### Films that contain lead, minimum direct gap, electron affinity, mean nearest-neighbour distance and surface energy

Calculated values of the minimum direct gap, electron affinity, mean nearest-neighbour distance and surface energy follow for 20 films that contain lead. The method is r2SCAN, and the program is the unnamed code.

\begin{tabular}{lrrrrrr}
\hline
crystal & crystal structure & film & minimum direct gap (eV) & electron affinity (eV) & mean nearest-neighbour distance (Å) & surface energy (J/m²) \\
\hline
SnPb4Te2S3(010) & I4mm & 6.2 Å & 0.8 & 3.0 & 2.78 & 0.09 \\
PbSbS2Br(100) & C2/m & 13.7 Å & 1.2 & 4.3 & 2.66 & 0.14 \\
PbSe(001) & rock salt & 6.2 Å & 1.7 & 2.9 & 2.79 & 0.17 \\
Pb5Te3Se2(11-20) & R-3m & 4.5 Å & 1.6 & 3.3 & 2.93 & 0.22 \\
TlPbI3(110) & Cmcm & 4.4 Å & 1.9 & 4.4 & 3.17 & 0.24 \\
SnPb2Se3(100) & Immm & 8.5 Å & 1.2 & 3.4 & 2.80 & 0.24 \\
PbTe(11-20) & NiAs type & 9.0 Å & 1.3 & 3.8 & 3.07 & 0.27 \\
MgSn2Pb2Se5(100) & Imm2 & 8.3 Å & 1.3 & 3.3 & 2.72 & 0.28 \\
PbS(001) & rock salt & 9.0 Å & 1.3 & 3.3 & 2.88 & 0.30 \\
Pb3O4(100) & Pbam & 6.8 Å & 2.2 & 4.4 & 2.21 & 0.32 \\
Pb2TeSe(001) & C2/m & 21.8 Å & 0.8 & 3.4 & 3.05 & 0.33 \\
Pb7Se2S5(110) & C2/m & 8.2 Å & 1.5 & 3.5 & 2.74 & 0.37 \\
PbSe2(100) & I4/mcm & 12.8 Å & 0.7 & 4.6 & 2.62 & 0.38 \\
Cd4PbS5(010) & C2/m & 3.9 Å & 2.2 & 3.6 & 2.50 & 0.40 \\
SnPb3O6(11-20) & R-3 & 5.9 Å & 1.6 & 3.7 & 2.08 & 0.57 \\
K2Ge2Pb2O7(10-10) & P-3 & 15.0 Å & 2.9 & 2.1 & 1.96 & 0.67 \\
CuPbAsO4(001) & P-1 & 15.0 Å & 1.9 & 4.6 & 1.82 & 0.78 \\
SnPbO3(110) & Cmcm & 12.4 Å & 2.2 & 3.4 & 2.10 & 0.91 \\
PbO2(010) & Pbcn & 5.9 Å & 0.8 & 6.9 & 2.10 & 1.05 \\
Ba2SnPbO6(100) & I4/m & 11.8 Å & 0.7 & 5.5 & 2.17 & 1.09 \\
\hline
\end{tabular}

In the table, TlPbI3(110) has the largest mean nearest-neighbour distance, at 3.17 Å, and CuPbAsO4(001) has the smallest mean nearest-neighbour distance, at 1.82 Å. In most cases, a crystal whose mean nearest-neighbour distance is larger has a lower surface energy. Pb2TeSe(001) and PbSbS2Br(100) run against this tendency. Pb2TeSe(001) has the larger mean nearest-neighbour distance, 3.05 Å against 2.66 Å, but its surface energy, 0.33 J/m², is higher than the 0.14 J/m² of PbSbS2Br(100). The same deviation also occurs for PbTe(11-20) and SnPb4Te2S3(010). With 3.07 Å, PbTe(11-20) has the larger mean nearest-neighbour distance of the two (SnPb4Te2S3(010): 2.78 Å), yet its surface energy of 0.27 J/m² is higher than the 0.09 J/m² of SnPb4Te2S3(010). Compare Pb3O4(100) and Ba2SnPbO6(100): mean nearest-neighbour distance 2.21 Å and 2.17 Å, surface energy 0.32 J/m² and 1.09 J/m². The first pair is close, the second is not.